Table of distance to the site's neighbours and change in volume per atom for cadmium-doped crystals that contain phosphorus

The table lists distance to the site's neighbours and change in volume per atom for 9 cadmium-doped crystals that contain phosphorus, calculated with PBE in VASP.

\begin{tabular}{lrrrr}
\hline
crystal & crystal structure & defect & mean distance to neighbours (Å) & change in volume (\%) \\
\hline
AlInP2 & P-4m2 & Cd-doped, cell of 32 atoms & 2.567 & 1.390 \\
GaAlP2 & P3m1 & Cd-doped, cell of 36 atoms & 2.534 & 1.126 \\
GaBP2 & P-4m2 & Cd-doped, cell of 32 atoms & 2.442 & 1.034 \\
Al4Sb2AsP & P-42m & Cd-doped, cell of 32 atoms & 2.708 & 0.895 \\
InP & rock salt & Cd-doped, cell of 32 atoms & 2.803 & -0.193 \\
GaInAsP & Pmm2 & Cd-doped, cell of 32 atoms & 2.593 & -0.265 \\
Ga2In3As2P3 & R3m & Cd-doped, cell of 30 atoms & 2.579 & -0.309 \\
In2AsP & Cm & Cd-doped, cell of 24 atoms & 2.615 & -0.480 \\
Ga2InBP4 & P3m1 & Cd-doped, cell of 32 atoms & 2.492 & -0.899 \\
\hline
\end{tabular}

The table shows no clear relation between distance to the site's neighbours and change in volume per atom. Crystals that contain aluminium (3 in the table) average 1.137 % in change in volume per atom, while the others average -0.185 %. With almost equal distances to the site's neighbours, 2.567 Å for Cd-doped AlInP2 and 2.579 Å for Cd-doped Ga2In3As2P3, the two crystals still differ clearly in change in volume per atom: 1.390 % against -0.309 %.